Here are the calculated distance to the site's neighbours and change in volume per atom of 9 point defects in crystals that contain arsenic. Method: MACE-MPA-0, run in MACE.

```
crystal,crystal structure,defect,mean distance to neighbours (Å),change in volume (%)
AlIn3Sb3As,Pmmm,16.7% Cd,3.073,-0.34
In5As4P,R3m,"Se-doped, cell of 30 atoms",2.783,0.45
Na3AsSe3,R3c,"Sn-doped, cell of 28 atoms",2.662,1.32
AlGa3Sb2As2,P-4m2,"Zn-doped, cell of 32 atoms",2.634,-0.15
Al2In2SbAs3,R3m,"Ga-doped, cell of 32 atoms",2.611,0.02
Sc2ZrAs2Se2,Pmmm,"P-doped, cell of 28 atoms",2.604,-0.40
TaNbAsP,Imm2,11.1% Ti,2.550,-0.15
In2AsP,R3m,"Ge-doped, cell of 28 atoms",2.549,-0.63
Ga2InAs2P,P3m1,12.5% Si,2.396,-0.67
```

Sn-doped Na3AsSe3 has the largest change in volume per atom, at 1.32 %. Ga2InAs2P with 12.5% Si has the smallest change in volume per atom, at −0.67 %. The change in volume per atom and the distance to the site's neighbours mostly go together: a larger change in volume per atom usually means a larger distance to the site's neighbours. The trend fails for Ga-doped Al2In2SbAs3 and AlIn3Sb3As with 16.7% Cd. Ga-doped Al2In2SbAs3 has the larger change in volume per atom of the two, 0.02 % against −0.34 %. Still, its distance to the site's neighbours is smaller, at 2.611 Å against 3.073 Å.